## Calculated formation energy, density, band gap and mean nearest-neighbour distance of crystals that contain aluminium

The table below lists the formation energy, density, band gap and mean nearest-neighbour distance of 10 crystals that contain aluminium, calculated with LDA in CP2K 2026.2. The calculations give no indication of whether each of these crystals can be produced. Some of them have so far been described only in theory.

```
crystal,structure,formation energy (eV/atom),density (g/cm³),band gap (eV),mean nearest-neighbour distance (Å)
AlBSb2,Pmma,0.73,4.7,0.00,2.234
Al3GaAs3P,Pmm2,-0.48,3.9,1.36,2.394
AlGa2AsP2,I-4m2,-0.46,4.1,1.35,2.365
Al3Ga2Sb3As2,R3m,-0.24,4.7,0.00,2.524
AlInAsP,Pm,-0.36,4.4,0.93,2.427
ScAl2InO6,P-3m1,-3.10,5.0,2.97,1.904
Al6As3PN2,P31m,-0.68,3.6,0.00,2.105
ScAlTe2H2,Pmm2,-0.50,5.4,0.00,2.205
AlBN2,Pmn2_1,-1.42,3.5,4.21,1.625
Al2GeC,P6_3/mmc,-0.02,4.5,0.00,2.217
```

- At the two ends of the range in mean nearest-neighbour distance are AlBN2, with 1.625 Å, and Al3Ga2Sb3As2, with 2.524 Å.
- Crystals with a larger mean nearest-neighbour distance tend to have a higher formation energy as well, although the relation is not strict.
- The tendency does not hold for Al3GaAs3P and Al2GeC: with 2.394 Å the mean nearest-neighbour distance of Al3GaAs3P is larger than the 2.217 Å of Al2GeC, while the formation energy of Al3GaAs3P, −0.48 eV/atom, is lower than that of Al2GeC, −0.02 eV/atom.